This table collects calculated mean nearest-neighbour distance, minimum direct gap and density for 11 crystals that contain lithium. The calculations were carried out in Quantum ESPRESSO with PBEsol.

| crystal | structure | mean nearest-neighbour distance (Å) | minimum direct gap (eV) | density (g/cm³) |
|---|---|---|---|---|
| CsLi2Cl3 | Cmcm | 2.509 | 5.47 | 2.70 |
| Li2Se | antifluorite | 2.575 | 3.35 | 2.93 |
| Li2ZrSO6 | R3 | 1.768 | 3.32 | 4.24 |
| Li2HfN2 | P-3m1 | 2.093 | 2.71 | 7.45 |
| RbLiF2 | C2/c | 2.073 | 6.39 | 3.48 |
| Li3ClO | Pm-3m | 2.079 | 4.75 | 2.12 |
| LiPN2 | I-42d | 1.754 | 4.49 | 2.94 |
| Na2LiScF6 | Fm-3m | 2.131 | 6.21 | 2.86 |
| Li2GeO3 | Cmc2_1 | 1.809 | 3.79 | 3.50 |
| Li4BrN | R-3m | 2.097 | 1.88 | 2.51 |
| LiAlS2 | R3m | 2.228 | 1.55 | 2.09 |

No clear trend links the mean nearest-neighbour distance to the minimum direct gap in this set of results. Looking at the minimum direct gap, the two ends of the range are RbLiF2 at 6.39 eV and LiAlS2 at 1.55 eV.